The table below holds the band gaps of 11 crystals of space group Amm2, obtained from PBE calculations performed in CP2K 2026.2. All structures had been relaxed with PBEsol prior to these calculations. The mean atomic mass requires no calculation, as the formula determines it.

```
crystal      band gap (eV)  mean atomic mass (u)
Ca2ZrTiO6             3.03                  31.5
Sr2ScNbO6             1.69                  40.9
Sr2ZrTiO6             2.82                  41.0
Ba2ZrTiO6             2.72                  51.0
NbSn2SbO6             1.21                  54.8
KSn2BiO6              1.16                  58.1
PbZrO3                2.63                  69.3
Zr2NbRu3Si3           0.00                  73.6
Hf2SnPbO6             1.81                  77.9
Fe2Co2NiPt            0.00                  80.6
Hf2Al3Au3             0.00                 128.6
```

In most cases, the mean atomic mass is lower where the band gap is larger. Compared with KSn2BiO6, Hf2SnPbO6 has a larger band gap, 1.81 eV against 1.16 eV, and nevertheless a higher mean atomic mass, 77.9 u against 58.1 u.